Listed here are the formation energy, c-axis Drude plasma energy and basal-plane product of resistivity and mean free path of 8 crystals that contain cobalt. All values were obtained from PBEsol calculations run in GPAW 26.7.0.

| crystal | formation energy (eV/atom) | c-axis Drude plasma energy (eV) | basal-plane product of resistivity and mean free path (×10⁻¹⁶ Ω m²) |
|---|---|---|---|
| NbCo2Rh (P4/mmm) | -0.3056 | 4.91 | 9.4 |
| NbAlCo2 (P4/mmm) | -0.3759 | 5.40 | 8.1 |
| CoCu (WC type) | 0.1590 | 5.68 | 5.4 |
| AlCoAg (I4mm) | -0.0922 | 4.58 | 11.5 |
| AlCoCu (P3m1) | -0.0172 | 5.42 | 8.5 |
| AlCo2Mo (P4/mmm) | -0.3193 | 4.38 | 12.4 |
| AlCo2W (P4/mmm) | -0.3191 | 4.52 | 12.0 |
| CoPt (P4/mmm) | -0.0657 | 6.61 | 5.6 |

In terms of basal-plane product of resistivity and mean free path, AlCo2Mo comes out on top with 12.4 ×10⁻¹⁶ Ω m², and CoCu at the bottom with 5.4 ×10⁻¹⁶ Ω m². Where a crystal has a larger basal-plane product of resistivity and mean free path than another, its c-axis Drude plasma energy is in most cases lower. A counterexample is given by AlCoCu and NbAlCo2. Although AlCoCu has the larger basal-plane product of resistivity and mean free path (8.5 ×10⁻¹⁶ Ω m² against 8.1 ×10⁻¹⁶ Ω m²), a higher c-axis Drude plasma energy is obtained for it (5.42 eV against 5.40 eV). The mean basal-plane product of resistivity and mean free path is 10.5 ×10⁻¹⁶ Ω m² for the 5 crystals that contain aluminium and 6.8 ×10⁻¹⁶ Ω m² for all others in the table.